### A computational survey of bulk modulus and lattice parameter a in crystals of space group Fm-3m

This table lists 14 crystals of space group Fm-3m together with their bulk modulus and lattice parameter a, each computed with MACE-MPA-0+D3(BJ) as implemented in MACE 0.3.16.

```
crystal    bulk modulus (GPa)   a (Å)
Sr2HfPbO6              146.69  8.3617
BaTi2PbO6              177.80  7.9577
Sr2ZrPbO6              141.98  8.4230
Ba2TaAlO6              169.65  7.9972
BaSrTi2O6              181.27  7.9284
Ba2TiSnO6              154.70  8.1422
Ba2TiPbO6              136.16  8.3075
ZrTiPb2O6              172.16  8.1247
SrTi2SnO6              192.88  7.8429
TiCd2SiO6              204.57  7.4349
Sr2ScNbO6              151.75  8.1424
NaLiTa2O6              194.46  7.9089
Ba2BiSbO6              130.50  8.6383
Ba2ZrPdO6              141.12  8.2568
```

The bulk modulus is highest for TiCd2SiO6, at 204.57 GPa, and lowest for Ba2BiSbO6, at 130.50 GPa. A higher bulk modulus is, for the most part, accompanied by a smaller lattice parameter a. Sr2HfPbO6 and Ba2ZrPdO6 run counter to this tendency. The bulk modulus of Sr2HfPbO6 (146.69 GPa) exceeds that of Ba2ZrPdO6 (141.12 GPa), whereas the lattice parameter a of Sr2HfPbO6 (8.3617 Å) is larger than that of Ba2ZrPdO6 (8.2568 Å). Another deviation concerns Sr2ZrPbO6 and Ba2TiPbO6. Although the bulk modulus of Sr2ZrPbO6 is higher (141.98 GPa versus 136.16 GPa), its lattice parameter a is larger (8.4230 Å versus 8.3075 Å).